### Computed electron affinity and minimum direct gap of films with (11-20) faces that contain antimony

For 6 films with (11-20) faces that contain antimony, the electron affinity and minimum direct gap given here were obtained from calculations with HSE06+D3(BJ), performed in VASP. The atomic positions and cell shapes were taken from earlier relaxations carried out with PBE.

```
crystal            crystal structure   film  electron affinity (eV)  minimum direct gap (eV)
GaAgSbCl(11-20)                  R3m  8.7 Å                    3.50                    2.297
AlGaBiSb(11-20)                  R3m  4.5 Å                    3.52                    1.830
GaInSb2(11-20)                  P3m1  6.8 Å                    4.19                    1.538
AlGa2SbAs2(11-20)               P3m1  8.3 Å                    3.78                    1.914
In2SbAs(11-20)                   R3m  9.1 Å                    3.87                    1.215
Al3SbAsP(11-20)                 P3m1  6.2 Å                    4.85                    0.747
```

The electron affinity ranges from 3.50 eV for GaAgSbCl(11-20) to 4.85 eV for Al3SbAsP(11-20). Crystals with a larger electron affinity generally have a smaller minimum direct gap, although the relation is not strict.

One deviation concerns GaInSb2(11-20) and In2SbAs(11-20). The electron affinity is larger for GaInSb2(11-20), at 4.19 eV against 3.87 eV, but the minimum direct gap of GaInSb2(11-20), 1.538 eV, is larger than that of In2SbAs(11-20), 1.215 eV. Taken as a group, the 3 crystals that contain arsenic reach a mean electron affinity of 4.17 eV. The mean for the rest of the table is 3.74 eV.